For 10 crystals of space group P-3m1, the linear thermal expansion coefficient at 300 K, shear modulus and Grüneisen parameter were calculated with PET-OMAD-S using UPET, and the results are given below.

| crystal | linear thermal expansion at 300 K (×10⁻⁶/K) | shear modulus (GPa) | Grüneisen parameter at 300 K |
|---|---|---|---|
| LiMg2Ag3 | 25 | 19.0 | 1.994 |
| Ca3TlCd2 | 20 | 21.4 | 1.436 |
| Bi2SO2 | 17 | 40.9 | 2.478 |
| Cd3Pd2 | 17 | 24.9 | 2.408 |
| ScAl2Ni3 | 14 | 54.1 | 1.944 |
| Y3Ag2Ir | 12 | 34.9 | 1.770 |
| Ga3NiRu2 | 11 | 83.2 | 2.144 |
| YAl2Si2 | 9 | 37.5 | 1.105 |
| ZrTaN2 | 7 | 164.1 | 1.998 |
| Hf2TaC2N | 6 | 171.9 | 1.610 |

The linear thermal expansion coefficient at 300 K ranges from 6 ×10⁻⁶/K for Hf2TaC2N to 25 ×10⁻⁶/K for LiMg2Ag3. Crystals with a larger linear thermal expansion coefficient at 300 K mostly have a lower shear modulus, though not without exception.

The tendency does not hold for Bi2SO2 and Y3Ag2Ir. With 17 ×10⁻⁶/K against 12 ×10⁻⁶/K, Bi2SO2 leads in linear thermal expansion coefficient at 300 K, while its shear modulus of 40.9 GPa is higher than the 34.9 GPa of Y3Ag2Ir. A further exception is ScAl2Ni3, which has a larger linear thermal expansion coefficient at 300 K than YAl2Si2 (14 ×10⁻⁶/K against 9 ×10⁻⁶/K) but a higher shear modulus (54.1 GPa against 37.5 GPa).